### Point defects in crystals that contain oxygen compared by maximum gap near the Fermi level, distance to the site's neighbours and change in volume per atom

The table covers 16 point defects in crystals that contain oxygen. For each one it lists the maximum gap near the Fermi level, distance to the site's neighbours and change in volume per atom, as calculated in the unnamed code with r2SCAN.

```
crystal    crystal structure                      defect  max. gap near the Fermi level (eV)  mean distance to neighbours (Å)  change in volume (%)
SrTiO3                I4/mcm  Ta-doped, cell of 40 atoms                               2.654                             2.64                  0.25
LuYGa2O6                Imm2                    16.7% Cl                               2.596                             2.62                 23.08
Sr2GeO4                 Ama2  Ba-doped, cell of 28 atoms                               4.023                             2.54                  2.04
YTaO4                   P2/c  Sr-doped, cell of 24 atoms                               4.563                             2.51                  3.28
Pt2Bi2O7               Fd-3m  As-doped, cell of 44 atoms                               0.910                             2.49                 -0.31
SnO2                  rutile                    12.5% As                               0.453                             2.37                 16.04
Sr2Ti3O8                C2/m  In-doped, cell of 26 atoms                               2.311                             2.18                  3.61
LuTa2InO8                 P2  Sc-doped, cell of 48 atoms                               4.216                             2.14                 -0.83
BeO                 P4_2/mnm  Br-doped, cell of 64 atoms                               7.347                             2.13                  4.78
MgZnGe2O6                 R3   F-doped, cell of 40 atoms                               3.441                             2.11                  2.41
Ga2O3                   C2/m  Rh-doped, cell of 30 atoms                               1.821                             2.04                  0.82
SrTa2O6               P4/mmm  Nb-doped, cell of 36 atoms                               2.491                             1.99                  0.06
Mg2ZnO3                 P2/m  Al-doped, cell of 48 atoms                               3.326                             1.96                  0.69
AlBiO3                   R3c  Ge-doped, cell of 40 atoms                               3.222                             1.90                  0.58
Ca2NbBiO6               Amm2  Ta-doped, cell of 40 atoms                               3.490                             1.85                  0.04
BaSnP2O8                C2/m                    12.5% Si                               4.284                             1.62                  0.72
```

The largest maximum gap near the Fermi level in the table belongs to Br-doped BeO, at 7.347 eV, and the smallest to SnO2 with 12.5% As, at 0.453 eV. Knowing the maximum gap near the Fermi level of a crystal here tells you little about its distance to the site's neighbours.